**Table of Drude plasma energy, density of states near the Fermi level, mean nearest-neighbour distance and density for crystals of space group F-43m**

Calculations with PBEsol in VASP supplied the Drude plasma energy, density of states near the Fermi level, mean nearest-neighbour distance and density shown below for 16 crystals of space group F-43m.

| crystal | Drude plasma energy (eV) | DOS within 0.2 eV of the Fermi level (states/eV per atom) | mean nearest-neighbour distance (Å) | density (g/cm³) |
|---|---|---|---|---|
| Zn2AlPd | 7.787 | 0.20 | 2.634 | 7.80 |
| Li2PtSb | 6.112 | 0.30 | 2.718 | 8.89 |
| Li2InAu | 7.471 | 0.30 | 2.786 | 8.12 |
| Li2TlAu | 7.098 | 0.30 | 2.829 | 9.89 |
| Li2GaRh | 6.548 | 0.33 | 2.561 | 5.99 |
| Li2AlRh | 6.567 | 0.33 | 2.570 | 4.57 |
| Li2InRh | 6.127 | 0.35 | 2.695 | 6.38 |
| InCu4Au | 7.017 | 0.38 | 2.588 | 11.33 |
| Cu4AgSn | 6.762 | 0.39 | 2.592 | 9.54 |
| Cu4PdSn | 6.011 | 0.48 | 2.561 | 9.85 |
| TaNbW2 | 8.059 | 0.66 | 2.776 | 16.17 |
| ZrInNi4 | 3.029 | 0.85 | 2.552 | 9.19 |
| TiAlCuW | 2.522 | 0.89 | 2.657 | 9.26 |
| ZrNi4Sn | 2.406 | 0.99 | 2.552 | 9.25 |
| AlCoCuRh | 4.580 | 1.03 | 2.503 | 8.68 |
| CoCuAgMo | 3.216 | 1.06 | 2.581 | 10.24 |

A higher Drude plasma energy generally goes with a lower density of states near the Fermi level in this table, with some exceptions. One exception is TaNbW2: its Drude plasma energy of 8.059 eV is higher than the 6.112 eV of Li2PtSb, but its density of states near the Fermi level, 0.66 states/eV per atom, is higher than that of Li2PtSb, 0.30 states/eV per atom.